## The volume per atom, formation energy and band gap of crystals of space group Cm

For 8 crystals of space group Cm, the volume per atom, formation energy and band gap were calculated with r2SCAN+D3(BJ), using VASP 6.6.1. The results are collected in the table that follows. Mean atomic masses follow from the chemical formulas and are therefore not computed quantities.

```
crystal,volume per atom (Å³),formation energy (eV/atom),mean atomic mass (u),band gap (eV)
ZrSn3S8,23.1,-0.868,58.65,0.58
Ga3In3Se4S2,26.1,-0.679,77.80,1.17
AlGa2InO6,10.9,-2.262,37.72,2.88
In4Bi2Te8Se,32.1,-0.357,131.80,0.27
Zr4Te5S3,28.3,-1.341,91.59,0.00
NaLiSi4N6,10.1,-1.372,18.86,5.39
ZrSn3Te8,32.3,-0.350,122.35,0.00
ZrSn3Se8,26.3,-0.693,89.93,0.00
```

The table points to an inverse tendency: the band gap mostly declines as the volume per atom grows. The trend fails for In4Bi2Te8Se against ZrSn3Se8: In4Bi2Te8Se leads in volume per atom (32.1 Å³ against 26.3 Å³), but its band gap is larger (0.27 eV against 0.00 eV). Those 4 crystals that contain zirconium average 0.14 eV in band gap, while the remaining ones average 2.43 eV.